## Films that contain caesium: mean nearest-neighbour distance and surface energy

The table lists the mean nearest-neighbour distance and surface energy of 11 films that contain caesium, all calculated with PET-OMat-S in UPET.

```json
[
  {"crystal": "Cs2Mo(001)", "crystal structure": "Pnma", "film": "18.9 Å", "mean nearest-neighbour distance (Å)": 4.09, "surface energy (J/m²)": 0.11},
  {"crystal": "CsI(001)", "crystal structure": "rock salt", "film": "15.6 Å", "mean nearest-neighbour distance (Å)": 3.90, "surface energy (J/m²)": 0.06},
  {"crystal": "Cs2Te3(110)", "crystal structure": "Cmc2_1", "film": "6.9 Å", "mean nearest-neighbour distance (Å)": 3.21, "surface energy (J/m²)": 0.10},
  {"crystal": "CsTlICl(110)", "crystal structure": "P4mm", "film": "7.0 Å", "mean nearest-neighbour distance (Å)": 3.14, "surface energy (J/m²)": 0.06},
  {"crystal": "CsPbBr3(100)", "crystal structure": "I4/mcm", "film": "12.5 Å", "mean nearest-neighbour distance (Å)": 3.09, "surface energy (J/m²)": 0.10},
  {"crystal": "Cs2SnI4Br2(101)", "crystal structure": "I4/mmm", "film": "20.5 Å", "mean nearest-neighbour distance (Å)": 3.04, "surface energy (J/m²)": 0.02},
  {"crystal": "Cs2NaInCl6(110)", "crystal structure": "Fm-3m", "film": "11.1 Å", "mean nearest-neighbour distance (Å)": 2.78, "surface energy (J/m²)": 0.16},
  {"crystal": "CsAuBr3(100)", "crystal structure": "I4/mmm", "film": "15.9 Å", "mean nearest-neighbour distance (Å)": 2.76, "surface energy (J/m²)": 0.06},
  {"crystal": "Cs2TaCl6(111)", "crystal structure": "Fm-3m", "film": "18.4 Å", "mean nearest-neighbour distance (Å)": 2.72, "surface energy (J/m²)": 0.05},
  {"crystal": "Cs2Ni3Se4(110)", "crystal structure": "Fmmm", "film": "8.1 Å", "mean nearest-neighbour distance (Å)": 2.60, "surface energy (J/m²)": 0.57},
  {"crystal": "CsCuO(100)", "crystal structure": "Cmcm", "film": "5.9 Å", "mean nearest-neighbour distance (Å)": 2.19, "surface energy (J/m²)": 0.18}
]
```

For these crystals, there is no evident connection between the mean nearest-neighbour distance and the surface energy. Of the crystals in the table, Cs2Ni3Se4(110) has the highest surface energy, at 0.57 J/m², while Cs2SnI4Br2(101) has the lowest, at 0.02 J/m².